I calculated the minimum direct gaps of 11 crystals that contain oxygen with PBE+D3(BJ), using GPAW 26.7.0, and the values are collected in the table below. The structures themselves come from an earlier relaxation with r2SCAN. The column with the mean atomic mass is taken from the formula, not from the calculations.

| crystal | structure | minimum direct gap (eV) | mean atomic mass (u) |
|---|---|---|---|
| BPO4 | P3_121 | 7.58 | 18 |
| BeO | P4_2/mnm | 7.29 | 13 |
| GeSe2O6 | P2_1/c | 4.13 | 36 |
| BSbO4 | P3_121 | 2.62 | 33 |
| SrSnO3 | Pnma | 2.05 | 51 |
| GaInO3 | P6_3/mmc | 1.82 | 47 |
| Bi2O3 | P-42_1c | 1.57 | 93 |
| Bi2O3 | P-3m1 | 1.52 | 93 |
| MgSb2O6 | P4_2/mnm | 1.28 | 40 |
| MgZn2CdO4 | Amm2 | 0.74 | 41 |
| Bi2O3 | P-4b2 | 0.54 | 93 |

I see a general trend: a larger minimum direct gap usually comes with a lower mean atomic mass. SrSnO3 and MgSb2O6 don't fit the trend. Although SrSnO3 has the larger minimum direct gap (2.05 eV versus 1.28 eV), its mean atomic mass is higher: 51 u against 40 u.